## Band gap, volume per atom and density for a set of crystals that contain phosphorus

We calculated the band gap, volume per atom and density of 6 crystals that contain phosphorus. The method was LDA, and the program was the unnamed code. The mean atomic mass is not a calculated result. It follows from the formula.

| crystal | structure | band gap (eV) | mean atomic mass (u) | volume per atom (Å³) | density (g/cm³) |
|---|---|---|---|---|---|
| Mg6As3P | R-3m | 0.656 | 40.16 | 22.120 | 3.01 |
| Al5As3P2 | R3m | 1.236 | 42.16 | 21.368 | 3.28 |
| GaAlP2 | P-4m2 | 1.408 | 39.66 | 19.836 | 3.32 |
| Ga5As3P2 | R3m | 0.913 | 63.53 | 20.998 | 5.02 |
| In5As3P2 | R3m | 0.000 | 86.08 | 26.277 | 5.44 |
| In2PN | R3m | 0.000 | 68.66 | 19.581 | 5.82 |

As a rule, the density is higher where the mean atomic mass is higher. The rule does not always hold. Among the departures from this tendency is Mg6As3P. Its mean atomic mass of 40.16 u exceeds the 39.66 u of GaAlP2, whereas its density (3.01 g/cm³) is lower than the 3.32 g/cm³ found for GaAlP2. Mg6As3P is less dense than GaAlP2 because its atoms take up more room. The volume per atom is 22.120 Å³ for Mg6As3P and 19.836 Å³ for GaAlP2. This is enough to outweigh the heavier atoms of Mg6As3P, since density is mass per atom over volume per atom. Of all crystals here, In2PN has the highest density. Its value is 5.82 g/cm³. The lowest density belongs to Mg6As3P, with 3.01 g/cm³. With LDA, calculated band gaps usually come out smaller than measured band gaps. Volumes from LDA are usually slightly too small. The densities are then slightly too high.